## Films that contain ruthenium compared by work function and surface energy

This table holds work function and surface energy for 15 films that contain ruthenium. The values come from PBEsol calculations in VASP 6.6.1.

| crystal | crystal structure | film | work function (eV) | surface energy (J/m²) |
|---|---|---|---|---|
| NbAlCoRu(110) | P4mm | 8.7 Å | 4.55 | 2.030 |
| TiCuRu2(110) | P4/mmm | 8.7 Å | 4.57 | 2.164 |
| NbRuO4(100) | Cmmm | 6.5 Å | 5.07 | 1.090 |
| RuOsB4(110) | Pmm2 | 9.7 Å | 5.47 | 2.352 |
| RuWO5(010) | Amm2 | 3.9 Å | 5.74 | 0.619 |
| RuWO4(010) | Cmmm | 6.8 Å | 5.49 | 1.252 |
| TiRu(110) | CsCl type | 6.5 Å | 4.68 | 2.865 |
| NiCuRu2(11-20) | R-3m | 7.8 Å | 4.60 | 2.726 |
| Ba2RuO4(001) | I4/mmm | 13.3 Å | 2.07 | 0.450 |
| Co2Ru(001) | C2/m | 11.4 Å | 4.52 | 3.789 |
| ScTaRu2(110) | Heusler | 11.1 Å | 4.33 | 2.600 |
| RuAsN(100) | Pmn2_1 | 8.5 Å | 4.46 | 1.675 |
| RuSb2(010) | Pnnm | 6.7 Å | 4.73 | 1.278 |
| RhRu2(001) | Cmcm | 6.4 Å | 5.23 | 2.875 |
| NiRuSi2(100) | P2_1 | 13.7 Å | 4.46 | 2.812 |

RuWO5(010) has the largest work function in the table (5.74 eV), and Ba2RuO4(001) has the smallest (2.07 eV). Knowing the work function of a crystal in this table says little about its surface energy. NbAlCoRu(110) (4.55 eV) and Co2Ru(001) (4.52 eV) nearly match in work function. In surface energy they differ clearly, 2.030 J/m² against 3.789 J/m².